This table contains calculated values of the band gap, density and volume per atom for 8 crystals of four elements. The calculations were made with PBEsol+U in the unnamed plane-wave code. Values of the mean atomic mass derive from the formula rather than from the calculations.

```
crystal,structure,band gap (eV),density (g/cm³),volume per atom (Å³),mean atomic mass (u)
NaLuTi2O6,Amm2,2.68,5.6,11.46,39.0
ZrHfTi2O8,I-4,3.46,6.4,10.59,41.1
RbLuTi2O6,Amm2,2.59,6.3,11.92,45.2
KLuTi2O6,Amm2,2.59,5.8,11.68,40.6
ZrTiGe2O8,C222,3.10,4.8,11.77,34.4
MgGeSn2O6,R3,1.90,5.8,12.25,43.0
GdAgHgPt,F-43m,0.00,13.7,20.00,165.2
BaSrTi2O6,Amm2,2.16,5.7,12.22,41.7
```

A tendency is seen for the mean atomic mass to be higher in crystals whose density is higher. ZrHfTi2O8 does not follow this tendency. Compared with MgGeSn2O6, it has the higher density (6.4 g/cm³ against 5.8 g/cm³), but the lower mean atomic mass (41.1 u against 43.0 u). For MgGeSn2O6, heavier atoms are combined with a lower density than for ZrHfTi2O8. The explanation lies in the volume per atom, which is 12.25 Å³ for MgGeSn2O6 and only 10.59 Å³ for ZrHfTi2O8.